Minimum direct gap and effective electron mass across a set of crystals of space group P4/nmm

For 8 crystals of space group P4/nmm, the table gives the minimum direct gap and effective electron mass obtained from LDA calculations in GPAW. Structures used here come from an earlier relaxation with rev-vdW-DF2. Unlike the other columns, the mean atomic mass comes from the formula rather than from the calculations.

```
crystal  minimum direct gap (eV)  electron mass (mₑ)  mean atomic mass (u)
ZnGeO2                     2.010               0.488                  42.5
GeSnF4                     2.745               1.224                  44.6
SrSnF4                     3.527               0.672                  47.1
BaGeF4                     3.821               0.679                  47.7
GeSnO2                     0.749               0.287                  55.8
BaGeCl4                    2.779               0.477                  58.6
BaGeBr4                    2.313               0.385                  88.3
BiIO                       1.692               0.253                 117.3
```

Crystals with a higher mean atomic mass mostly have a smaller effective electron mass. With a mean atomic mass of 47.7 u, BaGeF4 exceeds ZnGeO2 (42.5 u) in this respect, yet the effective electron mass of BaGeF4, 0.679 mₑ, is larger than that of ZnGeO2, 0.488 mₑ. Averaged over the 3 crystals that contain fluorine, the effective electron mass comes to 0.858 mₑ. For the others the mean is 0.378 mₑ.